# Minimum direct gaps of crystals of space group Immm

The table below covers 15 crystals of space group Immm. The minimum direct gaps in it were calculated with HSE06, using the unnamed plane-wave code. The structures weren't relaxed again. They had been relaxed with PBE before. The mean atomic mass is set by the formula alone, and the calculations don't enter into it.

```
crystal   minimum direct gap (eV)  mean atomic mass (u)
Pb3Se2S                     0.877                135.27
Lu2YN3                      1.603                 80.14
YGa2N3                      1.870                 45.06
Rb2NiTe2                    2.217                 96.97
Sc2InN3                     2.843                 41.13
HfGe3O8                     3.095                 43.70
HfSn3O8                     3.154                 55.22
Na2PtO2                     3.295                 54.61
Zr2TiO6                     3.329                 36.26
TiSn3O8                     3.389                 44.33
TiGe3O8                     3.427                 32.81
TiSi3O8                     3.587                 21.68
HfTi3O8                     3.669                 37.51
Mg3Zn2O5                    4.544                 28.37
Zr3HfO8                     5.240                 48.35
```

A crystal with a higher mean atomic mass here usually has a smaller minimum direct gap, though it isn't a strict rule. Not every crystal fits, though. Zr3HfO8 has a mean atomic mass of 48.35 u against 36.26 u for Zr2TiO6, but its minimum direct gap, at 5.240 eV, is larger than the 3.329 eV of Zr2TiO6. For the minimum direct gap, the 10 crystals that contain oxygen give a mean of 3.673 eV, and all the others a mean of 1.882 eV.